**Results for crystals of space group P6/mmm: density, Fermi velocity, density of states near the Fermi level and mean nearest-neighbour distance**

This table holds calculated density, Fermi velocity, density of states near the Fermi level and mean nearest-neighbour distance for 15 crystals of space group P6/mmm. The calculations were done in Quantum ESPRESSO at the PBE level.

```
crystal,density (g/cm³),mean Fermi velocity (×10⁵ m/s),DOS within 0.2 eV of the Fermi level (states/eV per atom),mean nearest-neighbour distance (Å)
TlBi2,10.5,10.143,0.505,3.3551
BaSb2,5.8,4.874,0.635,3.2700
Li2La,3.2,3.543,1.044,3.1404
LaHg2,11.1,5.125,0.758,3.1078
YCd2,7.0,5.298,0.727,3.0215
ZrTi2,5.3,2.422,1.103,2.8214
Al,2.6,14.145,0.433,2.7064
Li2Ag,4.1,7.943,0.342,2.6644
TaAl2,8.0,3.959,0.658,2.6629
TaGa2,10.9,4.324,0.530,2.6628
NbGa2,7.9,4.359,0.544,2.6589
HfC2,11.5,8.817,0.278,2.0683
TaC2,12.3,7.524,0.456,2.0485
VB2,5.1,4.836,0.413,1.9182
CrB2,5.3,2.993,0.730,1.9009
```

No crystal in the table exceeds the Fermi velocity of Al, which is 14.145 ×10⁵ m/s, and none falls below that of ZrTi2, which is 2.422 ×10⁵ m/s. Crystals with a higher density of states near the Fermi level mostly have a lower Fermi velocity. Compare LaHg2 with TaGa2. The density of states near the Fermi level of LaHg2 is higher (0.758 states/eV per atom against 0.530 states/eV per atom), while its Fermi velocity is higher (5.125 ×10⁵ m/s against 4.324 ×10⁵ m/s), contrary to the tendency.

PBE usually gives volumes slightly larger than measured, and so densities slightly too low.